The band gaps of 15 crystals that contain oxygen are shown below. They were computed with GPAW with local orbitals at the LDA level. The calculations used structures relaxed beforehand with PBE. The mean atomic mass comes from the formula alone, not from the calculations.

\begin{tabular}{lrrr}
\hline
crystal & structure & band gap (eV) & mean atomic mass (u) \\
\hline
HfO2 & P4\_2/nmc & 4.407 & 70.2 \\
HfAg2WO6 & C2 & 1.215 & 67.4 \\
SrTiSnPbO6 & F-43m & 2.719 & 55.7 \\
SrTiSnPbO6 & P4\_2/mmc & 2.275 & 55.7 \\
SrTiSnPbO6 & P4/nmm & 1.709 & 55.7 \\
MgCd2O3 & Cm & 0.468 & 49.5 \\
WMoO6 & P4mm & 0.000 & 47.0 \\
Mg2ZnCd3O6 & Cm & 0.596 & 45.6 \\
MgZnCdO3 & Cm & 0.851 & 41.7 \\
MoTeO6 & Pmm2 & 0.000 & 39.9 \\
Nb2O5 & Pbam & 2.178 & 38.0 \\
MgZn2O3 & Cm & 1.427 & 33.8 \\
ScGaO3 & Pnma & 3.881 & 32.5 \\
VCoO4 & Cmmm & 0.000 & 29.0 \\
ZnBe3O4 & Amm2 & 3.482 & 19.6 \\
\hline
\end{tabular}

The 3 crystals that contain cadmium have a mean band gap of 0.638 eV. The others have a mean of 1.941 eV. These crystals show no clear trend in the band gap with the mean atomic mass. The band gaps from LDA are usually smaller than the measured ones.